Computed substitution energy, change in volume per atom and distance to the site's neighbours across lanthanum-doped crystals

For this exercise we computed the substitution energy, change in volume per atom and distance to the site's neighbours of 13 lanthanum-doped crystals with MACE-MPA-0, using MACE, and collected the results in the following table.

| crystal | crystal structure | defect | substitution energy (eV) | change in volume (%) | mean distance to neighbours (Å) |
|---|---|---|---|---|---|
| Zn2CdO3 | P3m1 | La-doped, cell of 24 atoms | -4.28 | 2.7 | 2.2689 |
| SrTiO3 | cubic perovskite | La-doped, cell of 40 atoms | -1.46 | 0.1 | 2.7387 |
| Ba2NbRuO6 | Fm-3m | La-doped, cell of 40 atoms | -1.00 | -0.6 | 2.8050 |
| CaIn2O4 | spinel | La-doped, cell of 28 atoms | -0.93 | 2.3 | 2.3011 |
| CaSi2 | R-3m | La-doped, cell of 24 atoms | -0.39 | 0.6 | 3.0805 |
| Y3TaO7 | Cmcm | La-doped, cell of 44 atoms | -0.32 | 1.0 | 2.5646 |
| Mg3Zn5O8 | Imm2 | La-doped, cell of 32 atoms | -0.21 | 4.7 | 2.2839 |
| BaAu5 | P6/mmm | La-doped, cell of 36 atoms | 0.03 | -0.9 | 3.5532 |
| CaH2 | Pnma | La-doped, cell of 24 atoms | 0.27 | 2.8 | 2.4225 |
| Li | bcc | La-doped, cell of 54 atoms | 0.73 | 1.5 | 3.2473 |
| YOs2 | P6_3/mmc | La-doped, cell of 36 atoms | 0.85 | 0.6 | 3.2150 |
| Pa | fcc | La-doped, cell of 27 atoms | 0.89 | 0.6 | 3.3077 |
| NbN | WC type | La-doped, cell of 36 atoms | 2.51 | 2.5 | 2.3924 |

The distance to the site's neighbours is largest for La-doped BaAu5, at 3.5532 Å, and smallest for La-doped Zn2CdO3, at 2.2689 Å. Crystals with a larger distance to the site's neighbours tend to have a smaller change in volume per atom. You can see an exception in La-doped Li and La-doped SrTiO3: La-doped Li has the larger distance to the site's neighbours of the two, 3.2473 Å compared with 2.7387 Å, and still its change in volume per atom (1.5 %) is larger than that of La-doped SrTiO3 (0.1 %). La-doped CaIn2O4 and La-doped Mg3Zn5O8 have nearly equal distances to the site's neighbours, 2.3011 Å and 2.2839 Å, yet quite different changes in volume per atom, 2.3 % and 4.7 %. For the 6 crystals in the table that contain oxygen, the distance to the site's neighbours averages 2.4937 Å. The other crystals have a mean distance to the site's neighbours of 3.0312 Å. The defects are taken to be neutral, with energies given for atoms exchanged with the pure elements.